Computed values of bulk modulus, density and density of states near the Fermi level for elemental crystals

This table presents the bulk modulus, density and density of states near the Fermi level of 14 elemental crystals. The values were computed with revTPSS using VASP 6.6.1.

```
crystal  structure  bulk modulus (GPa)  density (g/cm³)  DOS within 0.2 eV of the Fermi level (states/eV per atom)
Pd             fcc                 208             12.1                                                        2.1
La             fcc                  27              6.7                                                        1.8
Pt             fcc                 291             21.6                                                        1.8
Ti             fcc                 117              4.7                                                        1.6
Y              fcc                  40              4.7                                                        1.6
Nb             bcc                 181              8.6                                                        1.5
Ni             fcc                 243              9.4                                                        1.5
Ta             bcc                 212             16.9                                                        1.3
Rh             fcc                 299             12.5                                                        1.3
Fe             bcc                 227              8.5                                                        0.9
Mo             bcc                 284             10.2                                                        0.6
Cu             fcc                 178              9.4                                                        0.3
Au             fcc                 176             19.2                                                        0.3
Sn         diamond                  42              5.6                                                        0.1
```

At the upper end of the range of bulk moduli stands Rh with 299 GPa, and at the lower end La with 27 GPa. As a rule, those crystals whose bulk modulus is higher also have a density that is higher. An exception is Ni compared with Au. Its bulk modulus is higher: 243 GPa versus 176 GPa. Its density is lower: 9.4 g/cm³ versus 19.2 g/cm³. For Cu the bulk modulus is 178 GPa and for Au it is 176 GPa, nearly the same value, but the density is 9.4 g/cm³ for the former and 19.2 g/cm³ for the latter.